The table lists the maximum atomic spin moment and gap between filled and empty levels of 8 antimony-doped crystals. All values were calculated with LDA in CP2K. The crystal structures were relaxed beforehand with PBEsol.

<table>
<tr><th>crystal</th><th>crystal structure</th><th>defect</th><th>max. spin moment of an atom (μB)</th><th>gap between filled and empty levels (eV)</th></tr>
<tr><td>TiGeO3</td><td>–</td><td>Sb-doped, sheet, cell of 30 atoms</td><td>0.1</td><td>0.1</td></tr>
<tr><td>SiGeO4</td><td>C222_1</td><td>Sb-doped, cell of 24 atoms</td><td>0.5</td><td>0.5</td></tr>
<tr><td>SiGeN2O</td><td>Cm</td><td>Sb-doped, cell of 30 atoms</td><td>0.5</td><td>0.4</td></tr>
<tr><td>Zn3CdSeS3</td><td>R3m</td><td>Sb-doped, cell of 32 atoms</td><td>0.5</td><td>0.0</td></tr>
<tr><td>K3Na3B2S6</td><td>P-1</td><td>Sb-doped, cell of 28 atoms</td><td>0.8</td><td>0.3</td></tr>
<tr><td>SnF2</td><td>P4_12_12</td><td>Sb-doped, cell of 24 atoms</td><td>0.8</td><td>0.2</td></tr>
<tr><td>MgF2</td><td>P4_2/mnm</td><td>Sb-doped, −2.4% biaxial strain in the (001) plane, cell of 24 atoms</td><td>0.9</td><td>0.5</td></tr>
<tr><td>MnGeO3</td><td>R-3</td><td>Sb-doped, cell of 40 atoms</td><td>4.7</td><td>0.0</td></tr>
</table>

Sb-doped MnGeO3 has the largest maximum atomic spin moment in the table, at 4.7 μB. Sb-doped TiGeO3 has the smallest maximum atomic spin moment, at 0.1 μB. Knowing the gap between filled and empty levels of a crystal in this table says little about its maximum atomic spin moment.